Here we look at 15 films that contain nickel. The table shows their density of states near the Fermi level and work function. We calculated these values with PBE, using VASP 6.6.1. All structures had been relaxed in advance. That relaxation used PBEsol, a different method.

```
crystal        crystal structure    film  DOS within 0.2 eV of the Fermi level (states/eV per atom)  work function (eV)
TlFeNiS2(100)              I-4m2   5.5 Å                                                       0.51                 4.3
LiNiSO(11-20)               P3m1   7.5 Å                                                       0.56                 3.5
Ni2SiGe(100)              Pmn2_1   8.4 Å                                                       0.44                 4.7
Ni2Cu5(100)                 C2/m   8.2 Å                                                       0.64                 4.6
Co2NiSi6(100)             I4/mmm   5.6 Å                                                       0.51                 4.9
CoNiCu(100)                 Imm2   6.1 Å                                                       1.26                 4.4
Ni4Mo(001)                  I4/m   7.0 Å                                                       1.02                 4.7
BaNi2As2(001)               C2/m   3.9 Å                                                       0.55                 4.4
NbAl2Ni(100)               I-4m2   9.4 Å                                                       0.80                 4.2
Al2Ni(11-20)           CdI2 type   4.2 Å                                                       0.59                 4.4
MnGaNi2(100)              I4/mmm   7.5 Å                                                       0.74                 4.4
CoNiSi2(100)                P2_1   8.8 Å                                                       0.56                 4.9
GaNi2As(100)              Pmn2_1   6.9 Å                                                       0.51                 4.6
NiCu(11-20)                 R-3m   7.4 Å                                                       1.21                 4.5
VNi2(001)                   Immm  11.3 Å                                                       1.20                 4.9
```

The density of states near the Fermi level does not rise or fall in any clear way with the work function. For these crystals, the two seem unrelated.